### Computed work function and density of states near the Fermi level for sheets that contain tantalum

For this table we took 9 sheets that contain tantalum and ran PBEsol calculations in GPAW to get their work function and density of states near the Fermi level. We did not relax the structures in these runs. That had been done beforehand with PBE+D3(BJ).

| crystal | form | work function (eV) | DOS within 0.2 eV of the Fermi level (states/eV per atom) |
|---|---|---|---|
| TaSe2 | 4 layers | 5.497 | 0.784 |
| TaNbSe2S2 | single layer | 5.767 | 0.712 |
| TaMoSe4 | single layer | 5.449 | 0.591 |
| TaWSe4 | single layer | 5.314 | 0.536 |
| Ta2WS6 | 2 layers | 6.011 | 0.525 |
| TaS2 | 4 layers | 5.191 | 0.486 |
| TaSnS4 | 2 layers | 5.609 | 0.402 |
| ZrTaS4 | 4 layers | 5.365 | 0.365 |
| Ta2PdS6 | single layer | 5.625 | 0.161 |

Knowing the work function of a crystal in this set told us little about its density of states near the Fermi level. Among the 4 crystals that contain selenium, the average density of states near the Fermi level was 0.656 states/eV per atom, against 0.388 states/eV per atom among all the others.